**The band gap and elastic constant C33 of crystals that contain selenium from calculations**

We use VASP 6.6.1 with PBEsol to calculate the band gap and elastic constant C33 of 13 crystals that contain selenium. The table shows the results.

```
crystal     structure  band gap (eV)  C33 (GPa)
Ge3SeS2         P-3m1            0.0      116.2
LiAsSe2           R3m            0.5       95.0
Cd4TeSe2S       P-42m            0.4       63.7
ZnSe         P4_2/mnm            1.4      113.6
MgHgSe2           R3m            0.2       72.0
Mg3Hg2Se5       I-4m2            0.6       56.2
Hg6Te3Se2S       P3m1            0.0       76.4
ZnPbSe2          R-3m            0.0      104.4
MgZnCd2Se4        R3m            0.9       89.7
Hg3SeS2          P3m1            0.0       89.5
MgSe              R3m            2.5       72.0
MoSeO          P4/nmm            0.0       45.4
Na3AsSe4      P-42_1c            0.4       36.8
```

Of all the crystals here, Ge3SeS2 shows the highest elastic constant C33, at 116.2 GPa, while Na3AsSe4 shows the lowest elastic constant C33, at 36.8 GPa. We find no clear connection between the band gap and the elastic constant C33 of these crystals. Taking the 3 crystals that contain zinc as one group, we obtain a mean elastic constant C33 of 102.6 GPa. The other crystals give 72.3 GPa.